For 10 crystals of space group P4/mmm that contain nitrogen I ran PBEsol calculations in the unnamed code. The table shows the resulting elastic constant C11, density and transverse speed of sound.

<table>
<tr><th>crystal</th><th>C11 (GPa)</th><th>density (g/cm³)</th><th>transverse speed of sound (km/s)</th></tr>
<tr><td>Y2Sc5AlN8</td><td>373.4</td><td>4.8</td><td>5.50</td></tr>
<tr><td>Y2Sc5GaN8</td><td>363.4</td><td>5.1</td><td>5.16</td></tr>
<tr><td>Y2Sc5InN8</td><td>366.7</td><td>5.4</td><td>5.03</td></tr>
<tr><td>ZrTi2VN4</td><td>528.3</td><td>6.2</td><td>5.35</td></tr>
<tr><td>ScInN2</td><td>382.3</td><td>6.5</td><td>4.30</td></tr>
<tr><td>ZrGeN2</td><td>344.2</td><td>6.7</td><td>3.47</td></tr>
<tr><td>ZrRuN2</td><td>419.2</td><td>8.5</td><td>3.14</td></tr>
<tr><td>Zr2HfTiN4</td><td>616.8</td><td>8.6</td><td>4.44</td></tr>
<tr><td>ZrHf2NbN4</td><td>500.7</td><td>11.0</td><td>3.86</td></tr>
<tr><td>ZrHf3N4</td><td>493.4</td><td>12.3</td><td>3.67</td></tr>
</table>

The transverse speed of sound ranges from 3.14 km/s for ZrRuN2 up to 5.50 km/s for Y2Sc5AlN8. The density and the transverse speed of sound run against each other fairly well: a higher density mostly means a lower transverse speed of sound, with some exceptions. One case that doesn't fit is Zr2HfTiN4 compared with ZrGeN2. The density of Zr2HfTiN4 is 8.6 g/cm³ and that of ZrGeN2 is 6.7 g/cm³, but the transverse speed of sound of Zr2HfTiN4 (4.44 km/s) is higher than the 3.47 km/s of ZrGeN2. The mean transverse speed of sound is 5.23 km/s among the 3 crystals that contain yttrium, against 4.03 km/s among those that don't. ZrRuN2 and Zr2HfTiN4 have nearly the same density (8.5 g/cm³ and 8.6 g/cm³), but their transverse speed of sound differs clearly: 3.14 km/s against 4.44 km/s.